For 9 crystals that contain iron, the following table gives the mean nearest-neighbour distance and net spin moment per atom. These values come from calculations with PBE, carried out in the unnamed code. The mean atomic mass requires no calculation of the crystal at all, since it follows from the formula.

```
crystal            mean atomic mass (u)  mean nearest-neighbour distance (Å)  net moment per atom (μB)
MnFeAs (P-62m)                       62                                2.425                       1.5
Fe2CoNi5 (Pmmm)                      58                                2.488                       1.3
Fe4Co3Ni (P4/mmm)                    57                                2.461                       2.1
MnFe6Co (I4/mmm)                     56                                2.455                       2.1
Fe2Co3NiP4 (Pmm2)                    47                                2.194                       0.2
Al2Fe6C (P4/mmm)                     45                                2.180                       1.1
CdFe3O4 (Fmmm)                       43                                1.962                       1.2
Fe3O4 (Fd-3m)                        33                                1.978                       2.0
FeSiO3 (C2/c)                        26                                1.714                       0.8
```

- The mean nearest-neighbour distance ranges from 1.714 Å for FeSiO3 up to 2.488 Å for Fe2CoNi5, so these two crystals mark the smallest and the largest mean nearest-neighbour distance in the table.
- The table suggests that the mean nearest-neighbour distance follows the mean atomic mass in the same direction, so that a higher mean atomic mass generally goes along with a larger mean nearest-neighbour distance.
- MnFeAs and Fe4Co3Ni run against this tendency. MnFeAs has the higher mean atomic mass (62 u against 57 u), while its mean nearest-neighbour distance of 2.425 Å is smaller than the 2.461 Å of Fe4Co3Ni.